This table holds calculated minimum direct gap and electron affinity for 12 films that contain oxygen. The calculations used PBE as implemented in GPAW. The crystal structures were relaxed beforehand with PBEsol.

\begin{tabular}{lrrrr}
\hline
crystal & crystal structure & film & minimum direct gap (eV) & electron affinity (eV) \\
\hline
SnSiO4(100) & Pmn2\_1 & 7.4 Å & 0.41 & 5.791 \\
Mg2Pt3O8(0001) & R-3m & 9.7 Å & 1.77 & 5.479 \\
ZrSi3O8(010) & Cmmm & 9.5 Å & 2.06 & 4.529 \\
Hf2In2O7(010) & C2/m & 13.5 Å & 2.78 & 4.341 \\
TiO2(010) & Pnma & 7.5 Å & 3.41 & 4.330 \\
HfTiO4(100) & C2 & 4.8 Å & 3.95 & 4.042 \\
Al2O3(11-20) & R-3c & 9.6 Å & 3.24 & 3.724 \\
CdBiBrO2(010) & P2\_1/m & 4.2 Å & 3.07 & 3.490 \\
ScAlGa2O6(100) & – & 12 Å, Sc at the surface & 3.58 & 2.957 \\
AgAsO2(001) & C2 & 6.3 Å & 2.33 & 2.795 \\
ZrO2(001) & I4\_1/amd & 8.0 Å & 3.42 & 2.624 \\
LiBeBO3(010) & P-1 & 4.0 Å & 4.53 & 1.057 \\
\hline
\end{tabular}

- For LiBeBO3(010) the minimum direct gap is 4.53 eV, the largest minimum direct gap listed. For SnSiO4(100) it is 0.41 eV, the smallest minimum direct gap listed.
- In most cases, the electron affinity is smaller where the minimum direct gap is larger.
- Compare TiO2(010) and AgAsO2(001): minimum direct gap 3.41 eV against 2.33 eV, electron affinity 4.330 eV against 2.795 eV. Despite the larger minimum direct gap, TiO2(010) has the larger electron affinity.